Table of mean nearest-neighbour distance and band gap for crystals of space group Pnma

The table below lists the mean nearest-neighbour distance and band gap of 10 crystals of space group Pnma, calculated with PBE in Quantum ESPRESSO 7.5.

| crystal | mean nearest-neighbour distance (Å) | band gap (eV) |
|---|---|---|
| ZrTe | 2.8934 | 0.00 |
| YNi | 2.7003 | 0.00 |
| HfSi | 2.5918 | 0.00 |
| NbPdSi | 2.5191 | 0.00 |
| SrH2 | 2.4753 | 3.14 |
| PtSi | 2.4365 | 0.00 |
| BiF3 | 2.3281 | 4.63 |
| MgSiO3 | 1.8536 | 5.51 |
| BaSeO4 | 1.8420 | 3.84 |
| MgCO3 | 1.4563 | 4.57 |

The mean nearest-neighbour distance barely separates SrH2 and PtSi, at 2.4753 Å and 2.4365 Å. The band gap does: 3.14 eV against 0.00 eV. In most cases, the crystal with the larger mean nearest-neighbour distance has the smaller band gap. Compare BiF3 and BaSeO4: BiF3 has a larger mean nearest-neighbour distance, 2.3281 Å against 1.8420 Å, and still its band gap of 4.63 eV is larger than the 3.84 eV of BaSeO4. The 3 crystals that contain oxygen have a mean band gap of 4.64 eV, the others one of 1.11 eV.

Measured band gaps are usually larger than those calculated with PBE.